# Ionisation energy and band gap for a set of films that contain indium

Each row of the table below is one of 13 films that contain indium. The columns give the ionisation energy and band gap, which we calculated with PBE in SIESTA. Before these calculations, the crystal structures had been relaxed with PBEsol.

| crystal | crystal structure | film | ionisation energy (eV) | band gap (eV) |
|---|---|---|---|---|
| AlInAs2(11-20) | R3m | 4.2 Å | 5.3 | 1.8 |
| InCuSe2(110) | I-42d | 4.1 Å | 5.3 | 1.5 |
| GaInAs2(11-20) | P3m1 | 8.3 Å | 5.0 | 1.4 |
| In2AsP(11-20) | R3m | 8.5 Å | 5.0 | 1.2 |
| InP(110) | zinc blende | 16.6 Å | 5.0 | 1.2 |
| Al3In2As5(11-20) | R3m | 8.3 Å | 5.1 | 1.2 |
| InCu3O2(0001) | R-3m | 6.5 Å | 4.7 | 0.9 |
| Y2Sc2InN5(110) | I4mm | 7.0 Å | 3.2 | 0.9 |
| Y2ScInN4(010) | C2/m | 8.4 Å | 3.1 | 0.5 |
| InAuSe2(11-20) | R3m | 6.5 Å | 4.7 | 0.4 |
| Sc2InN3(10-10) | P-3m1 | 8.4 Å | 3.4 | 0.3 |
| InN(10-10) | wurtzite | 12.3 Å | 5.0 | 0.3 |
| In3Sb2As(11-20) | P3m1 | 6.8 Å | 4.6 | 0.3 |

We split the table into two groups. The 3 crystals that contain scandium had a mean ionisation energy of 3.2 eV, and the rest had a mean of 5.0 eV. When we sorted the crystals by band gap, the ionisation energy mostly rose along with it: where the band gap was larger, the ionisation energy was usually higher too. The trend did not hold for every pair. Y2Sc2InN5(110) had the larger band gap (0.9 eV against 0.3 eV), yet its ionisation energy (3.2 eV) was lower than that of InN(10-10) (5.0 eV).